Below are 12 crystals that contain selenium with their minimum direct gaps. The values come from calculations with G0W0@PBEsol, run in VASP. The geometries come from an earlier relaxation with r2SCAN+D3(BJ). The mean atomic mass is not a calculated result. It follows from the formula.

```json
[
  {"crystal": "In4Se3S", "structure": "P3m1", "mean atomic mass (u)": 91.03, "minimum direct gap (eV)": 1.07},
  {"crystal": "W2SeS3", "structure": "Cm", "mean atomic mass (u)": 90.47, "minimum direct gap (eV)": 2.02},
  {"crystal": "Ga2TeSe", "structure": "P6_3mc", "mean atomic mass (u)": 86.50, "minimum direct gap (eV)": 1.05},
  {"crystal": "Ga2TeSe", "structure": "R3m", "mean atomic mass (u)": 86.50, "minimum direct gap (eV)": 1.01},
  {"crystal": "In2SeS", "structure": "P-6m2", "mean atomic mass (u)": 85.17, "minimum direct gap (eV)": 1.15},
  {"crystal": "GaSeBr7", "structure": "Pc", "mean atomic mass (u)": 78.67, "minimum direct gap (eV)": 3.81},
  {"crystal": "GaSe", "structure": "R3m", "mean atomic mass (u)": 74.35, "minimum direct gap (eV)": 1.91},
  {"crystal": "Ga3InSe3S", "structure": "P3m1", "mean atomic mass (u)": 74.12, "minimum direct gap (eV)": 1.50},
  {"crystal": "GaInSeS", "structure": "R3m", "mean atomic mass (u)": 73.89, "minimum direct gap (eV)": 1.71},
  {"crystal": "Ga2SeS", "structure": "R3m", "mean atomic mass (u)": 62.62, "minimum direct gap (eV)": 2.24},
  {"crystal": "Al4Se3S", "structure": "P3m1", "mean atomic mass (u)": 47.11, "minimum direct gap (eV)": 3.28},
  {"crystal": "H2SeO3", "structure": "P1", "mean atomic mass (u)": 21.50, "minimum direct gap (eV)": 7.02}
]
```

Of these crystals, H2SeO3 has the largest minimum direct gap, at 7.02 eV. Ga2TeSe (R3m) has the smallest minimum direct gap, at 1.01 eV. Most pairs of crystals follow one pattern. The one with the higher mean atomic mass has the smaller minimum direct gap. An exception is W2SeS3. It has a higher mean atomic mass than In2SeS (90.47 u and 85.17 u), yet a larger minimum direct gap (2.02 eV and 1.15 eV).